The table covers 14 crystals of space group F-43m. Its columns give the volume per atom, elastic constant C44, elastic constant C11 and elastic constant C12, computed with MACE-MPA-0 in MACE.

```
crystal    volume per atom (Å³)  C44 (GPa)  C11 (GPa)  C12 (GPa)
MnAlFeNi                 11.856      139.7        200      135.9
ScTiIr6B                 14.227      138.8        455      196.9
CrCoRuSi                 12.185      101.6        255      200.6
Mn2CuPt                  13.752      100.3        125      148.4
TiAlNiCu                 13.212       97.6        188      131.4
ZnCrFeCo                 12.592       95.6        126      155.8
ZnGa4CdO8                11.355       87.6        204      135.1
NbCo4Mo                  12.398       69.5        301      167.3
Mg2InPd                  18.561       49.4         58       68.6
SiGe6O8                  15.980       30.4         67       40.8
NaLiMn4S8                18.355       19.7         68       49.3
MgAu4Sn                  20.694       15.1         89       82.1
CaLiPb2                  28.993        9.0         27       38.9
RbIO4                    24.875        7.3         14       10.3
```

On the whole, a crystal with a larger volume per atom has a lower elastic constant C11. This is a tendency, not a law. ScTiIr6B and MnAlFeNi break the pattern. With 14.227 Å³ against 11.856 Å³, ScTiIr6B has the larger volume per atom. Its elastic constant C11 of 455 GPa is higher than the 200 GPa of MnAlFeNi. The largest volume per atom belongs to CaLiPb2, with 28.993 Å³. The smallest volume per atom belongs to ZnGa4CdO8, with 11.355 Å³. Take the averages. The 3 crystals that contain cobalt come to 12.392 Å³ in volume per atom, and the rest to 17.442 Å³.